### Calculated electron–phonon coupling constant, product of resistivity and mean free path and density of crystals that contain sulfur

Each of the 14 crystals that contain sulfur below appears with its electron–phonon coupling constant, product of resistivity and mean free path and density, computed with r2SCAN in the unnamed code.

| crystal | structure | electron–phonon coupling λ | resistivity × mean free path (×10⁻¹⁶ Ω m²) | density (g/cm³) |
|---|---|---|---|---|
| ScS | rock salt | 0.912 | 8.7 | 3.6 |
| Sc2GeS | R-3m | 0.173 | 34.4 | 4.1 |
| Sc2SeS | R-3m | 0.509 | 17.6 | 4.4 |
| TiS | NiAs type | 0.576 | 14.7 | 4.5 |
| YS | rock salt | 0.744 | 10.0 | 4.8 |
| Sc3Sb2S | P-3m1 | 0.311 | 25.5 | 5.0 |
| VS | WC type | 0.295 | 9.4 | 5.2 |
| LaS | rock salt | 0.428 | 11.3 | 5.6 |
| Y3Sb2S | P-3m1 | 0.325 | 29.0 | 5.6 |
| Zr2S | P6_3/mmc | 0.303 | 26.8 | 5.8 |
| La3Sb2S | P-3m1 | 0.291 | 32.4 | 6.0 |
| NbS | WC type | 0.604 | 8.1 | 6.6 |
| LuS | rock salt | 0.894 | 9.4 | 8.9 |
| Hf2S | P6_3/mmc | 0.304 | 24.7 | 11.1 |

Across the table, product of resistivity and mean free path and electron–phonon coupling constant tend to move in opposite directions: where the product of resistivity and mean free path is larger, the electron–phonon coupling constant is mostly smaller. For Sc2SeS and VS, the tendency is reversed. Although Sc2SeS has the larger product of resistivity and mean free path (17.6 ×10⁻¹⁶ Ω m² against 9.4 ×10⁻¹⁶ Ω m²), its electron–phonon coupling constant of 0.509 is larger than that of VS, 0.295. Averaged over the 3 crystals that contain antimony, the electron–phonon coupling constant is 0.309, compared with 0.522 for the rest.